**Crystals of space group Cmmm, calculated band gaps**

The table lists band gaps for 10 crystals of space group Cmmm, calculated with rSCAN in GPAW. The calculations use structures relaxed with PBE. Unlike the other columns, the mean atomic mass comes from the formula alone.

```
crystal  band gap (eV)  mean atomic mass (u)
W5Mo             0.000                169.19
BaCaGa8          0.000                 73.52
Al7Pt            0.000                 47.99
HfSiO4           2.421                 45.10
BaCaAl8          0.000                 39.33
Al7Ni            0.000                 30.95
ZrSiO4           1.941                 30.55
SiGeO4           3.360                 27.45
Si3GeO8          4.269                 23.74
TiSiO4           1.480                 23.32
```

The band gap increases at every step down the group: TiSiO4 1.480 eV, ZrSiO4 1.941 eV, HfSiO4 2.421 eV. The band gap and the mean atomic mass largely run against each other: a larger band gap usually comes with a lower mean atomic mass. One exception is HfSiO4 compared with Al7Ni: its band gap is larger (2.421 eV against 0.000 eV), but its mean atomic mass is higher (45.10 u against 30.95 u). SiGeO4 is a further exception: its band gap is larger than that of TiSiO4 (3.360 eV against 1.480 eV), yet its mean atomic mass is higher (27.45 u against 23.32 u). The mean band gap is 2.694 eV for the 5 crystals that contain oxygen and 0.000 eV for the remainder.